The following table reports calculated values of the band gap, electron affinity and ionisation energy for 6 films with (110) faces, obtained at the r2SCAN+rVV10 level in VASP. The structures had been optimised beforehand with LDA, a different method from that of the present calculations.

```
crystal       crystal structure                    film  band gap (eV)  electron affinity (eV)  ionisation energy (eV)
K2Se3(110)               Cmc2_1                  17.9 Å            1.1                    3.35                    4.43
Pb2SeS(110)              P4/mmm                  11.9 Å            1.3                    3.18                    4.43
InSb(110)                     –  9 Å, Sb at the surface            0.9                    3.84                    4.77
In2SbAs(110)                  –  9 Å, As at the surface            0.9                    4.02                    4.95
In2SbP(110)                   –   9 Å, P at the surface            0.8                    4.27                    5.06
InAs(110)           zinc blende                  10.7 Å            1.0                    4.07                    5.10
```

In most of these crystals a higher ionisation energy is matched by a larger electron affinity, although this holds as a tendency rather than a rule. One departure from the trend concerns InAs(110) and In2SbP(110). Although the ionisation energy of InAs(110) is higher, at 5.10 eV compared with 5.06 eV, its electron affinity is smaller, 4.07 eV against 4.27 eV. Those 3 crystals in the table that contain antimony show a mean ionisation energy of 4.93 eV, the rest one of 4.65 eV.